Data on crystals that contain tellurium: band gaps

For 8 crystals that contain tellurium, the band gaps were calculated with HSE06 using VASP, and the results are given below. The crystal structures were relaxed beforehand with PBE. Mean atomic masses come from the formulas, not from the calculations.

| crystal | structure | band gap (eV) | mean atomic mass (u) |
|---|---|---|---|
| GeBi2Te3Se | Imm2 | 0.195 | 136 |
| CdHgTeSe | R3m | 0.287 | 130 |
| Cd3Hg3Te2SeS3 | P31m | 0.468 | 114 |
| Ba2Te3 | I4_1md | 0.754 | 131 |
| Cd5Te2S3 | I-4m2 | 1.274 | 91 |
| ZnCdTeSe | I2_12_12_1 | 1.630 | 96 |
| K3GaTe3 | P2_1/c | 2.493 | 81 |
| CsKTeCl6 | F-43m | 3.492 | 57 |

The largest band gap in the table belongs to CsKTeCl6, at 3.492 eV, and the smallest to GeBi2Te3Se, at 0.195 eV. Where the band gap is larger, the mean atomic mass is mostly lower. Ba2Te3 and CdHgTeSe go against this tendency. The band gap of Ba2Te3 is larger (0.754 eV against 0.287 eV), yet its mean atomic mass is higher: 131 u against 130 u. Of the crystals, 4 contain selenium. Their mean band gap is 0.645 eV, compared with 2.003 eV for the remainder.